# Maximum gap near the Fermi level and distance to the site's neighbours across point defects in crystals that contain antimony

Here are maximum gap near the Fermi level and distance to the site's neighbours for 10 point defects in crystals that contain antimony. All values come from PBEsol calculations run in the unnamed code.

| crystal | crystal structure | defect | max. gap near the Fermi level (eV) | mean distance to neighbours (Å) |
|---|---|---|---|---|
| ScBiSb2Te6 | – | Cd-doped, sheet, cell of 20 atoms | 0.70 | 3.015 |
| Mg3Sb2 | P-3m1 | Cu-doped, −1.5% biaxial strain in the (0001) plane, cell of 45 atoms | 0.24 | 2.694 |
| NaSbSe2 | R-3m | Br-doped, cell of 64 atoms | 0.56 | 3.036 |
| ScSbTe2Se | – | Sn-doped, sheet, cell of 35 atoms | 0.88 | 2.884 |
| PbSbS2Br | C2/m | As-doped, cell of 30 atoms | 0.72 | 2.811 |
| InSb | zinc blende | 25% Gd | 0.44 | 2.975 |
| Na3SbSe4 | I-43m | S-doped, cell of 32 atoms | 1.04 | 2.358 |
| HfTiCo2Sb2 | R3m | 25% Sc | 1.03 | 2.619 |
| Zr3Ni3Sb4 | I-43d | Au-doped, cell of 40 atoms | 0.41 | 2.776 |
| CoSbS | P2_13 | Cl-doped, cell of 48 atoms | 0.49 | 2.439 |

We see no clear connection between maximum gap near the Fermi level and distance to the site's neighbours for these crystals. Mean maximum gap near the Fermi level: 0.83 eV for the 3 crystals that contain selenium, 0.58 eV for all others.